Mean nearest-neighbour distance and work function for a set of films with (11-20) faces

We calculated the mean nearest-neighbour distance and work function for 11 films with (11-20) faces and collected the results in the table below. The method was PBE, and the program was the unnamed code.

```
crystal            crystal structure                     film  mean nearest-neighbour distance (Å)  work function (eV)
AlNi(11-20)                     R-3m                    5.5 Å                               2.4329                4.29
Cu3AgPt(11-20)                   R3m                    5.5 Å                               2.5173                4.48
Si9Pb(11-20)                     R3m                    4.0 Å                               2.3650                4.23
CuAuSnBi(11-20)                 P3m1                    4.4 Å                               2.6131                4.26
Bi2As(11-20)                       –  14 Å, As at the surface                               2.7393                4.52
TaVC2(11-20)                       –    9 Å, V at the surface                               2.0846                4.12
Ti3NbAl2C2(11-20)               P3m1                    6.1 Å                               2.2184                3.32
TiNbInC(11-20)                 P-6m2                    4.7 Å                               2.2890                3.77
LaY(11-20)                      P3m1                    5.5 Å                               3.4637                2.80
HfAl(11-20)                        –   8 Å, Al at the surface                               2.8488                3.20
MoN(11-20)                  P6_3/mmc                    5.7 Å                               2.0805                4.17
```

The work function was largest for Bi2As(11-20) at 4.52 eV and smallest for LaY(11-20) at 2.80 eV. We also compared the work function with the mean nearest-neighbour distance, but in this table the two showed no clear relation.